**Table of mean nearest-neighbour distance and c-axis lattice thermal conductivity at 300 K for crystals of space group I-42d**

Using the unnamed code at the PBEsol level, we calculated the mean nearest-neighbour distance and c-axis lattice thermal conductivity at 300 K of 11 crystals of space group I-42d. The results are tabulated below.

| crystal | mean nearest-neighbour distance (Å) | c-axis lattice thermal conductivity at 300 K (W/(m K)) |
|---|---|---|
| BeGeAs2 | 2.289 | 41 |
| MgZnS2 | 2.357 | 13 |
| GaAlP2 | 2.361 | 40 |
| CdGeP2 | 2.387 | 14 |
| GaCuSe2 | 2.394 | 9 |
| InCuSe2 | 2.449 | 8 |
| Mg2SeS | 2.482 | 10 |
| Cd2SeS | 2.552 | 10 |
| CdPbP2 | 2.565 | 16 |
| Cd2TeSe | 2.684 | 5 |
| Hg2TeSe | 2.704 | 1 |

The largest mean nearest-neighbour distance in the table belongs to Hg2TeSe, at 2.704 Å, and the smallest to BeGeAs2, at 2.289 Å. As a rule, though not in every case, the c-axis lattice thermal conductivity at 300 K is lower where the mean nearest-neighbour distance is larger. The tendency does not hold for CdPbP2 and GaCuSe2. The mean nearest-neighbour distance is 2.565 Å for CdPbP2 and 2.394 Å for GaCuSe2, while the c-axis lattice thermal conductivity at 300 K is 16 W/(m K) and 9 W/(m K) respectively, so the c-axis lattice thermal conductivity at 300 K of CdPbP2 is higher. The comparison of Cd2SeS with InCuSe2 also runs counter to the trend. With 2.552 Å, Cd2SeS has the larger mean nearest-neighbour distance (the value for InCuSe2 is 2.449 Å), but its c-axis lattice thermal conductivity at 300 K of 10 W/(m K) is higher than the 8 W/(m K) obtained for InCuSe2.